**Density and maximum zone-centre phonon frequency without LO shift computed for crystals of space group I4/mmm**

Table 1 gives calculated values of density and maximum zone-centre phonon frequency without LO shift for 15 crystals of space group I4/mmm. The calculations used PBEsol and were run in VASP 6.6.1. Mean atomic masses are fixed by the composition. They do not depend on the calculations.

| crystal | density (g/cm³) | mean atomic mass (u) | max. phonon at Γ, no LO shift (cm⁻¹) |
|---|---|---|---|
| LiBrF | 3.44 | 35.28 | 470 |
| La2Hg | 8.87 | 159.47 | 98 |
| CsS2 | 3.29 | 65.68 | 595 |
| Ca2NbO4 | 4.23 | 33.87 | 687 |
| SrZn2Ge2 | 6.08 | 72.73 | 230 |
| Pb3SeO2 | 9.39 | 122.09 | 265 |
| ScGa2Ni2 | 6.84 | 60.36 | 278 |
| Hf2Cd | 12.43 | 156.46 | 143 |
| KO2 | 2.43 | 23.70 | 1202 |
| Ta2Mo3 | 13.37 | 129.95 | 264 |
| TaAu2 | 18.77 | 191.63 | 151 |
| Sc2InN3 | 5.84 | 41.13 | 571 |
| K2Na2I2O | 3.08 | 56.28 | 385 |
| AlPt2 | 16.02 | 139.05 | 353 |
| LaSi2 | 4.41 | 65.03 | 478 |

At 1202 cm⁻¹, the maximum zone-centre phonon frequency without LO shift of KO2 is the highest in the set. At 98 cm⁻¹, that of La2Hg is the lowest. Crystals with a higher mean atomic mass tend to have a lower maximum zone-centre phonon frequency without LO shift. One exception concerns CsS2 and LiBrF. Of the two, CsS2 has the higher mean atomic mass, at 65.68 u compared with 35.28 u. Its maximum zone-centre phonon frequency without LO shift of 595 cm⁻¹ is nevertheless higher than the 470 cm⁻¹ found for LiBrF. The tendency also fails for AlPt2 and SrZn2Ge2. Of the two, AlPt2 has the higher mean atomic mass, at 139.05 u, while SrZn2Ge2 has 72.73 u. The maximum zone-centre phonon frequency without LO shift of AlPt2, at 353 cm⁻¹, is higher than that of SrZn2Ge2, at 230 cm⁻¹. Averaged over the 4 crystals that contain oxygen, the maximum zone-centre phonon frequency without LO shift is 635 cm⁻¹. For the rest of the table the mean is 330 cm⁻¹.